For 8 crystals that contain bismuth, the Young's modulus, volume per atom and density listed here were obtained from calculations with PBEsol, carried out in VASP.

| crystal | structure | Young's modulus (GPa) | volume per atom (Å³) | density (g/cm³) |
|---|---|---|---|---|
| LiBiO3 | R-3 | 55 | 12.4 | 7.04 |
| NaSn2BiO6 | R3 | 163 | 13.0 | 7.21 |
| K2TaBiO6 | Fm-3m | 247 | 13.6 | 6.91 |
| Ba2TaBiO6 | Fm-3m | 156 | 15.8 | 7.97 |
| Mg3BiAs | C2/m | 49 | 24.4 | 4.86 |
| Sc4Bi3Sb | Pm-3m | 85 | 25.8 | 7.47 |
| BaPd2Bi2 | P4/mmm | 63 | 26.6 | 9.58 |
| Y2BiAs | P4/mmm | 104 | 27.1 | 7.06 |

The values of the Young's modulus and those of the volume per atom vary independently of one another, as far as this table shows. The mean Young's modulus is 155 GPa for the 4 crystals that contain oxygen, as against 75 GPa for the rest of the table. The highest Young's modulus in the table belongs to K2TaBiO6 (247 GPa). The lowest is that of Mg3BiAs (49 GPa).

Some of these crystals exist only on paper, and calculations of this type do not indicate whether all of them can be produced.